Below are the band gaps of 13 crystals that contain selenium. These were computed, not measured. We used r2SCANh as run in VASP 6.6.1. The geometries came from an earlier relaxation with PBE. The mean atomic mass came from the formula alone, not from the calculations.

```
crystal               mean atomic mass (u)  band gap (eV)
MgMnSe2 (P-4m2)                       59.3            3.5
K5LiSe3 (P-62m)                       48.8            2.3
Pb2TeSe (P3m1)                       155.2            1.8
Mn4TeSe3 (Pmm2)                       73.0            1.7
Zn2TeSe (P3m1)                        84.3            1.5
MgCd2Se2S (P-3m1)                     73.2            1.4
Zn2Cd2Te3Se (R3m)                    102.2            1.4
Pb2SeS (R-3m)                        131.4            1.1
Pb2SeS (C2/m)                        131.4            1.1
Zn3Hg3Te2Se3S (P31m)                 110.2            0.8
ZnHgTeSe (P3m1)                      118.1            0.6
Hg4TeSe3 (P-43m)                     145.9            0.3
Hg4Te3Se (R3m)                       158.0            0.0
```

MgMnSe2 had the largest band gap in the table, 3.5 eV. Hg4Te3Se had the smallest, 0.0 eV. Mean atomic mass and band gap tended to move in opposite directions. A higher mean atomic mass usually came with a smaller band gap. The tendency failed for Pb2TeSe and Zn3Hg3Te2Se3S. Pb2TeSe had a higher mean atomic mass (155.2 u against 110.2 u). But its band gap of 1.8 eV was larger than the 0.8 eV of Zn3Hg3Te2Se3S. The mean band gap was 0.4 eV for the 4 crystals that contain mercury. It was 1.8 eV for all other crystals. Compare Pb2TeSe with Hg4Te3Se. Their mean atomic mass values were close, 155.2 u and 158.0 u. Their band gap values, 1.8 eV and 0.0 eV, were clearly apart.